For 10 crystals that contain magnesium, the minimum direct gaps were calculated with LDA using GPAW 26.7.0. The results are given below. All structures were relaxed with PBEsol before these calculations. The mean atomic mass is derived from the formula of each crystal and is not a calculated quantity.

| crystal | structure | minimum direct gap (eV) | mean atomic mass (u) |
|---|---|---|---|
| BaMg2Bi2 | P-3m1 | 0.56 | 120.8 |
| MgPbTeSe | R3m | 0.83 | 109.5 |
| MgSe | rock salt | 2.38 | 51.6 |
| Na2Mg2SbAs | Pmma | 0.86 | 48.5 |
| RbMg2TlF6 | P4/mmm | 4.60 | 45.2 |
| MgSnN2 | Pna2_1 | 1.14 | 42.8 |
| MgGeO2 | Cmc2_1 | 2.36 | 32.2 |
| RbKMg2F6 | P4/mmm | 7.24 | 28.7 |
| Mg5ZnO6 | Cmmm | 3.83 | 23.6 |
| Mg2TiSiO6 | R3 | 3.49 | 22.1 |

Of the crystals listed, RbKMg2F6 has the largest minimum direct gap (7.24 eV) and BaMg2Bi2 the smallest minimum direct gap (0.56 eV). In most cases, a larger minimum direct gap goes with a lower mean atomic mass. MgSe and MgSnN2 run against this tendency: MgSe has the larger minimum direct gap (2.38 eV against 1.14 eV), yet its mean atomic mass is higher (51.6 u against 42.8 u).